The table below lists maximum gap near the Fermi level, outward shift of the neighbours, maximum shift of a host atom and defect formation energy for 6 point defects in crystals that contain sulfur, all calculated with PBEsol in the unnamed code.

\begin{tabular}{lrrrrrr}
\hline
crystal & crystal structure & defect & max. gap near the Fermi level (eV) & mean outward shift of neighbours (Å) & max. shift of a host atom (Å) & defect formation energy (eV) \\
\hline
SiS & – & Si vacancy, sheet, cell of 47 atoms & 0.345 & -0.7 & 1.009 & 1.33 \\
Zn2Cd5Se6S & R3m & Cd vacancy (site 5 of 5), cell of 41 atoms & 0.447 & -0.3 & 0.292 & 3.15 \\
WMoS4 & – & S-on-W antisite, sheet, cell of 36 atoms & 0.639 & 0.0 & 0.096 & 6.02 \\
Zn3HgS4 & Pm & S vacancy (site 3 of 4), +2\% biaxial strain in the (010) plane, cell of 31 atoms & 1.236 & 0.1 & 0.656 & 3.83 \\
Zn2SeS & R3m & S vacancy, cell of 27 atoms & 1.682 & -0.2 & 0.700 & 3.74 \\
CdS & zinc blende & S vacancy, cell of 31 atoms & 1.803 & -0.4 & 0.419 & 2.83 \\
\hline
\end{tabular}

In most cases a higher defect formation energy goes along with a larger outward shift of the neighbours. The trend breaks for the S-on-W antisite in WMoS4 and the S vacancy in Zn3HgS4. With 6.02 eV against 3.83 eV, the defect formation energy of the S-on-W antisite in WMoS4 is higher, while its outward shift of the neighbours of 0.0 Å is smaller than the 0.1 Å of the S vacancy in Zn3HgS4. For outward shift of the neighbours, the range runs from -0.7 Å for the Si vacancy in SiS up to 0.1 Å for the S vacancy in Zn3HgS4. The defects are neutral, and their energies are for atoms exchanged with the pure elements.